### Computed maximum gap near the Fermi level and maximum shift of a host atom for indium interstitials

Below are 11 indium interstitials with their maximum gap near the Fermi level and maximum shift of a host atom. All values were calculated with PBEsol using VASP.

```
crystal     crystal structure                                                                     defect  max. gap near the Fermi level (eV)  max. shift of a host atom (Å)
In2SiGeO7                  Cm                                          In interstitial, cell of 34 atoms                               1.248                           1.07
InAlN2                  I-42d                                          In interstitial, cell of 33 atoms                               1.157                           1.20
AlGa4InP6                  Cm                                          In interstitial, cell of 25 atoms                               0.828                           2.46
AlInSn2O6                  R3                                          In interstitial, cell of 41 atoms                               0.752                           0.82
ScInN2                   P3m1  In interstitial, −1% biaxial strain in the (0001) plane, cell of 37 atoms                               0.595                           1.08
InAlSb2                   R3m                                          In interstitial, cell of 29 atoms                               0.493                           0.30
InN                  wurtzite                                          In interstitial, cell of 37 atoms                               0.443                           1.01
Al2InSb3                 P3m1                                          In interstitial, cell of 37 atoms                               0.401                           0.32
Al4GaInAs6               C222                                          In interstitial, cell of 25 atoms                               0.398                           2.37
ZnIn4CdO8               F-43m                                          In interstitial, cell of 29 atoms                               0.264                           1.71
AlIn5As2P4               P3m1                                          In interstitial, cell of 37 atoms                               0.255                           0.37
```

The In interstitial in AlGa4InP6 comes out on top for maximum shift of a host atom with 2.46 Å, while the In interstitial in InAlSb2 sits at the bottom with 0.30 Å. The maximum shift of a host atom doesn't follow the maximum gap near the Fermi level in any obvious pattern across this table.